# Table of band gap and effective hole mass for crystals of four elements

For 9 crystals of four elements we calculated the band gap and effective hole mass with TPSS in VASP, and the results are gathered in the table below. Structure relaxation was done separately with PBEsol before the calculations shown here. While the other values are calculated, the mean atomic mass is read off from the composition given by the formula.

| crystal | structure | mean atomic mass (u) | band gap (eV) | hole mass (mₑ) |
|---|---|---|---|---|
| GaB2Sb2As | Imm2 | 68 | 0.336 | 0.163 |
| Al3SbAsP | Imm2 | 51 | 1.148 | 0.264 |
| BaNi2As2O8 | R-3 | 41 | 2.108 | 6.055 |
| TaNbBi2O8 | Pm | 68 | 2.123 | 1.574 |
| HfSi2SnO8 | Pm | 40 | 2.518 | 1.670 |
| Zr2GeSnO8 | Cmm2 | 42 | 2.705 | 1.844 |
| LiNb2HO6 | R3 | 29 | 3.026 | 1.716 |
| Li2TaSbO6 | R3 | 41 | 3.299 | 2.140 |
| Mg2GeH2O5 | Imm2 | 20 | 4.023 | 5.927 |

Crystals with a higher mean atomic mass mostly have a smaller effective hole mass, although the trend is not strict. One exception to this is BaNi2As2O8, which has a higher mean atomic mass than LiNb2HO6 (41 u against 29 u), yet its effective hole mass of 6.055 mₑ is larger than the 1.716 mₑ of LiNb2HO6. Splitting the table helps here: the 3 crystals that contain antimony reach a mean effective hole mass of 0.856 mₑ, and the remaining ones 3.131 mₑ.